Calculations were carried out with GPAW at the PBE0@PBE level for 9 films that contain gallium. The electron affinity, minimum direct gap and ionisation energy obtained are listed below. The crystal structures had been relaxed beforehand with r2SCAN.

| crystal | crystal structure | film | electron affinity (eV) | minimum direct gap (eV) | ionisation energy (eV) |
|---|---|---|---|---|---|
| GaB2As3(100) | Imm2 | 7.2 Å | 3.9 | 1.882 | 5.8 |
| Ga3AlAs4(11-20) | P3m1 | 6.0 Å | 3.9 | 2.247 | 6.1 |
| Al2GaInSbAs3(010) | Cm | 10.4 Å | 3.7 | 2.309 | 5.7 |
| AlGaInAs3(010) | Imm2 | 8.2 Å | 3.4 | 2.516 | 5.7 |
| Ga3As2P(100) | I-4m2 | 10.0 Å | 3.6 | 2.647 | 5.8 |
| Al2GaAs3(11-20) | P3m1 | 8.0 Å | 3.6 | 2.797 | 6.0 |
| AlGaIn2P4(010) | Cm | 8.1 Å | 3.5 | 3.071 | 6.2 |
| AlGa4InN6(010) | Cm | 9.8 Å | 3.6 | 3.584 | 7.2 |
| AgGaS2(110) | I-42d | 6.0 Å | 3.4 | 3.760 | 7.2 |

The electron affinity and the minimum direct gap are found to change in opposite directions in most cases. A departure from this tendency is seen for AlGa4InN6(010) and AlGaInAs3(010). Although the electron affinity of AlGa4InN6(010) (3.6 eV) is larger than that of AlGaInAs3(010) (3.4 eV), its minimum direct gap is larger, at 3.584 eV against 2.516 eV. When the crystals are divided according to whether they contain arsenic, mean minimum direct gaps of 2.400 eV (for the 6 that do) and 3.472 eV (for the others) are found.